Formation energy and longitudinal speed of sound for a set of crystals of space group R3m

Calculated with SevenNet-l3i5 in SevenNet 0.13.0, the formation energy and longitudinal speed of sound of 17 crystals of space group R3m are summarized in the following table.

| crystal | formation energy (eV/atom) | longitudinal speed of sound (km/s) |
|---|---|---|
| Ta3Nb3Fe7 | -0.2099 | 5.10 |
| Mg3AlGaO6 | -2.4639 | 7.70 |
| Si7GeC8 | -0.1777 | 10.25 |
| Hf4CrCN4 | -1.3236 | 5.19 |
| GaHgSbSe | -0.2446 | 2.90 |
| Si4PbC5 | 0.2258 | 7.80 |
| ZrTiSn2O6 | -2.3275 | 5.15 |
| AlGa4AsP4 | -0.4486 | 5.56 |
| MgPbSeS | -0.8916 | 3.87 |
| In4AsP2N | -0.0335 | 4.32 |
| Zr2HfCrN4 | -1.3409 | 5.94 |
| CoCu2Ag | 0.2112 | 4.61 |
| AlIn4P5 | -0.2880 | 5.18 |
| Al2NiCu2 | -0.1652 | 5.84 |
| ZrHfPb2O6 | -2.5047 | 4.67 |
| HfTiCO | -1.7618 | 5.61 |
| AlBN2 | -0.9599 | 10.86 |

Among the crystals listed, the highest longitudinal speed of sound is found for AlBN2, at 10.86 km/s, while GaHgSbSe has the lowest, at 2.90 km/s. Within this set, the formation energy shows no evident dependence on the longitudinal speed of sound. Ta3Nb3Fe7 and ZrTiSn2O6 have nearly the same longitudinal speed of sound (5.10 km/s and 5.15 km/s) but clearly different formation energies (-0.2099 eV/atom and -2.3275 eV/atom).